### Calculated distance to the site's neighbours, gap between filled and empty levels and maximum atomic spin moment for point defects in crystals that contain oxygen

Listed below are 6 point defects in crystals that contain oxygen with their distance to the site's neighbours, gap between filled and empty levels and maximum atomic spin moment, all calculated in the unnamed plane-wave code with r2SCAN.

| crystal | crystal structure | defect | mean distance to neighbours (Å) | gap between filled and empty levels (eV) | max. spin moment of an atom (μB) |
|---|---|---|---|---|---|
| Sn2O3 | – | Bi-doped, sheet, cell of 30 atoms | 2.354 | 0.2 | 0.1 |
| TiO2 | P6_422 | 5.56% F | 1.941 | 0.1 | 0.2 |
| LuVO4 | I4_1/amd | 12.5% P | 2.184 | 0.7 | 0.4 |
| ZrO2 | I4_1/amd | N-doped, cell of 30 atoms | 2.170 | 1.5 | 0.6 |
| In2O3 | R-3c | 25% Au | 2.226 | 0.5 | 0.9 |
| Ta2O5 | C2/c | 12.5% Ir | 1.959 | 0.3 | 0.9 |

Of the crystals listed, Bi-doped Sn2O3 has the largest distance to the site's neighbours, at 2.354 Å, and TiO2 with 5.56% F the smallest, at 1.941 Å. In this table, the gap between filled and empty levels and the distance to the site's neighbours show no clear relation.